This table covers 14 point defects in crystals that contain silicon. For each of them it gives the outward shift of the neighbours, maximum shift of a host atom and density of states near the Fermi level. The values come from r2SCAN calculations run in VASP.

```
crystal     crystal structure                                                defect  mean outward shift of neighbours (Å)  max. shift of a host atom (Å)  DOS within 0.4 eV of the Fermi level (states/eV per atom)
Si4Ge3Sn                 P3m1  Si vacancy (next to 1 Ge and 3 Si), cell of 31 atoms                                 −0.57                            2.2                                                       0.16
SiGe2C                  P-4m2                          Ge vacancy, cell of 31 atoms                                 −0.09                            0.5                                                       0.19
HfTi2TaSi8                 Pm            Si vacancy (site 2 of 8), cell of 23 atoms                                 −0.05                            0.3                                                       0.27
Si2GeSnC2                P3m1                   Si-on-Sn antisite, cell of 24 atoms                                 −0.18                            0.2                                                       0.10
TiSi                     Pnma                   Ti-on-Si antisite, cell of 32 atoms                                  0.05                            0.2                                                       0.50
NiSi                     Pmmn                   Si-on-Ni antisite, cell of 32 atoms                                  0.02                            0.1                                                       0.34
ZrHfMo2Si2             Pmc2_1                          Hf vacancy, cell of 23 atoms                                 −0.05                            0.1                                                       0.37
MgIr2Si               Heusler                   Mg-on-Si antisite, cell of 32 atoms                                  0.08                            0.1                                                       0.13
Si4Ge3C                   R3m     Ge-on-Si antisite (site 3 of 4), cell of 32 atoms                                  0.05                            0.1                                                       0.07
TiTaSi4                  F222                   Ti-on-Ta antisite, cell of 36 atoms                                 −0.02                            0.0                                                       0.26
TiNbMoSi6                  P2                   Nb-on-Ti antisite, cell of 36 atoms                                  0.02                            0.0                                                       0.31
Co3NiSi8                Pm-3m                   Ni-on-Si antisite, cell of 24 atoms                                  0.02                            0.0                                                       0.37
Si3GeSnC3                  Cm                   Si-on-Ge antisite, cell of 32 atoms                                 −0.02                            0.0                                                       0.07
Cr3Si                   Pm-3n                   Cr-on-Si antisite, cell of 32 atoms                                  0.00                            0.0                                                       0.73
```

No clear tendency links the maximum shift of a host atom to the density of states near the Fermi level here. The mean density of states near the Fermi level is 0.12 states/eV per atom for the 5 crystals that contain germanium. For the rest it is 0.36 states/eV per atom.